### The minimum optical phonon frequency and lattice parameter a of crystals with the antifluorite structure

For 9 crystals with the antifluorite structure, the minimum optical phonon frequency and lattice parameter a were calculated with vdW-DF-C09, using SIESTA. The results are collected in the table that follows. The mean atomic mass in the table is not a result of the calculations. It follows directly from the chemical formula.

| crystal | min. optical phonon at Γ (cm⁻¹) | a (Å) | mean atomic mass (u) |
|---|---|---|---|
| Li2Sn | 298 | 6.55 | 44.2 |
| Mg2Si | 285 | 6.37 | 25.6 |
| Li2Se | 283 | 6.00 | 31.0 |
| Li2Te | 258 | 6.52 | 47.2 |
| Ti2Ni | 233 | 5.77 | 51.5 |
| Mg2Sn | 193 | 6.76 | 55.8 |
| Fe2Ni | 154 | 5.40 | 56.8 |
| Hf2Ni | 152 | 6.13 | 138.6 |
| Cd2Si | 116 | 6.40 | 84.3 |

- The highest minimum optical phonon frequency in the table belongs to Li2Sn (298 cm⁻¹), the lowest to Cd2Si (116 cm⁻¹).
- A higher minimum optical phonon frequency usually goes along with a lower mean atomic mass, although the pattern is not strict.
- The trend fails for Li2Sn against Mg2Si: Li2Sn leads in minimum optical phonon frequency (298 cm⁻¹ against 285 cm⁻¹), but its mean atomic mass is higher (44.2 u against 25.6 u).
- Averaged over the 3 crystals that contain lithium, the minimum optical phonon frequency is 280 cm⁻¹. For the remainder, the average is 189 cm⁻¹.
- Similar minimum optical phonon frequencies of 154 cm⁻¹ and 152 cm⁻¹ conceal a clear difference in mean atomic mass between Fe2Ni and Hf2Ni: 56.8 u compared with 138.6 u.